### Gap between filled and empty levels and maximum atomic spin moment across point defects in crystals that contain nitrogen

For 11 point defects in crystals that contain nitrogen we have calculated the gap between filled and empty levels and maximum atomic spin moment with PW91, and the runs were done in GPAW 26.7.0. The results are tabulated below. These runs used structures relaxed previously with PBEsol.

```
crystal     crystal structure                                      defect  gap between filled and empty levels (eV)  max. spin moment of an atom (μB)
GaAlN2                   P3m1  Al vacancy (site 2 of 2), cell of 31 atoms                                     0.063                              0.25
Si3N4                   I-43d                 N vacancy, cell of 27 atoms                                     0.000                              0.10
GaInN2                    R3m                Ga vacancy, cell of 27 atoms                                     0.047                              0.22
Ga2InN3                 I-4m2                In vacancy, cell of 29 atoms                                     0.118                              0.22
LiNO3                    R-3c                  Co-doped, cell of 40 atoms                                     0.653                              1.91
Y2GaN3                   P3m1   Y vacancy (site 1 of 4), cell of 35 atoms                                     0.000                              0.24
Si2GeN4                    Pm                                     6.25% C                                     0.411                              0.23
AlB5N6                     R3   B vacancy (site 1 of 3), cell of 47 atoms                                     0.000                              0.14
Al2BN3                      –          N vacancy, sheet, cell of 23 atoms                                     0.000                              0.07
Al2Ga3InN6               P3m1   N vacancy (site 4 of 6), cell of 35 atoms                                     0.000                              0.05
GaAl3N4                  P3m1                  Fe-doped, cell of 32 atoms                                     0.650                              3.65
```

The maximum atomic spin moment is largest for Fe-doped GaAl3N4 (3.65 μB) and smallest for the N vacancy in Al2Ga3InN6 (0.05 μB). On the whole, crystals with a larger maximum atomic spin moment also have a larger gap between filled and empty levels. The tendency is not without exceptions. Compare the Y vacancy in Y2GaN3 and the Ga vacancy in GaInN2. Although the Y vacancy in Y2GaN3 has the larger maximum atomic spin moment (0.24 μB, with 0.22 μB for the Ga vacancy in GaInN2), its gap between filled and empty levels is smaller, at 0.000 eV against 0.047 eV. Another pair that goes against the trend is the Al vacancy in GaAlN2 and Si2GeN4 with 6.25% C. The maximum atomic spin moment of the Al vacancy in GaAlN2 is larger (0.25 μB vs 0.23 μB), but its gap between filled and empty levels of 0.063 eV is smaller than the 0.411 eV of Si2GeN4 with 6.25% C.